## Calculated mean nearest-neighbour distance and effective electron mass of crystals of four elements

We calculated the mean nearest-neighbour distance and effective electron mass of 9 crystals of four elements with LDA. The runs were done in CP2K. The table shows the results. The column for mean atomic mass follows directly from each formula.

| crystal | structure | mean nearest-neighbour distance (Å) | electron mass (mₑ) | mean atomic mass (u) |
|---|---|---|---|---|
| Mg4PbTe4Se | R3m | 2.7397 | 0.651 | 89 |
| Cs2CdPbF6 | Fm-3m | 2.4226 | 0.642 | 70 |
| AlCuI3Br | Cm | 2.6351 | 0.609 | 92 |
| ScSbTe2Se | P2_1/m | 2.7507 | 0.577 | 100 |
| In2BrClO2 | Pmm2 | 2.2822 | 0.263 | 63 |
| Mg6Te2SeS3 | Pmm2 | 2.5347 | 0.199 | 48 |
| Zn5PbSe3S3 | Cm | 2.3600 | 0.195 | 72 |
| InGaZnO4 | R3m | 1.9712 | 0.193 | 45 |
| Y2GaInN4 | Pm | 2.0680 | 0.131 | 52 |

The mean nearest-neighbour distance and the effective electron mass tend to rise together. A larger mean nearest-neighbour distance mostly goes with a larger effective electron mass. One exception is ScSbTe2Se. It has a larger mean nearest-neighbour distance than Cs2CdPbF6 (2.7507 Å against 2.4226 Å), but a smaller effective electron mass (0.577 mₑ against 0.642 mₑ).